Here we collect the Poisson's ratio, density and elastic constant C11 of 13 crystals that contain manganese. The values come from calculations with PET-OMat-S, run in UPET 0.3.1.

```
crystal,Poisson's ratio,density (g/cm³),C11 (GPa)
Mn3S4 (Fd-3m),0.11,3.733,33.54
Mn2Fe3Co (P3m1),0.22,9.017,336.11
Mn2Co3Pt2 (I4/mmm),0.25,13.140,400.35
MnCrP2 (P-3m1),0.26,5.631,188.81
MnFeP (P-62m),0.27,6.939,298.94
Mn5Ga3 (P6_3/mcm),0.27,7.166,160.43
Ba2MnWO6 (Fm-3m),0.28,6.986,183.31
MnFe3Pd2Pt2 (P4mm),0.30,12.088,269.37
CaMnF6 (Fm-3m),0.31,2.512,153.95
MnAl4HgSe8 (F-43m),0.32,5.117,81.64
MnCo2Pd2 (R3m),0.33,9.585,239.44
Mn2TeS (R3m),0.39,4.244,37.80
MnRh2Sn (Heusler),0.41,10.117,171.68
```

Of all crystals here, Mn2Co3Pt2 has the highest density, with 13.140 g/cm³. At the other end is CaMnF6, with 2.512 g/cm³. In most cases, a higher density comes with a higher elastic constant C11. MnRh2Sn and MnFeP go against this trend. MnRh2Sn has the higher density of the two, 10.117 g/cm³ against 6.939 g/cm³. Yet its elastic constant C11 is lower: 171.68 GPa against 298.94 GPa. Mn5Ga3 likewise goes against the tendency when set beside MnCrP2. Its density of 7.166 g/cm³ exceeds the 5.631 g/cm³ of MnCrP2. However, the elastic constant C11 of Mn5Ga3 is lower: 160.43 GPa, against 188.81 GPa for MnCrP2. Among these crystals, 3 contain cobalt. Their mean density is 10.581 g/cm³. For the rest it is 6.453 g/cm³.